In the table that follows, 8 crystals of space group P4/mmm are listed together with their density and volume per atom. These values were not measured but calculated, with PBE in VASP.

```
crystal	density (g/cm³)	volume per atom (Å³)
ReB	13.9	11.8
Zr2Ta3O2	10.6	16.9
Fe4Ni4H	8.2	10.3
In	6.3	30.4
ScAgSbCl	5.1	25.3
Sn2Bi2S	4.5	50.6
Al3Si2I	2.6	27.7
Mg3S2	1.6	27.9
```

The largest volume per atom in the table was that of Sn2Bi2S, 50.6 Å³, and the smallest was that of Fe4Ni4H, 10.3 Å³. Crystals with a larger volume per atom tended to have a lower density.

This did not hold for In and Al3Si2I. The volume per atom of In was larger (30.4 Å³ against 27.7 Å³), while its density was higher (6.3 g/cm³ against 2.6 g/cm³). Density is the mean atomic mass divided by the volume per atom. For In the volume per atom was the larger, but the mean atomic mass was 115 u against 44 u for Al3Si2I, and this heavier mass made In the denser of the two.

Measured volumes are usually slightly smaller than those from PBE, so the calculated densities tended to be slightly too low.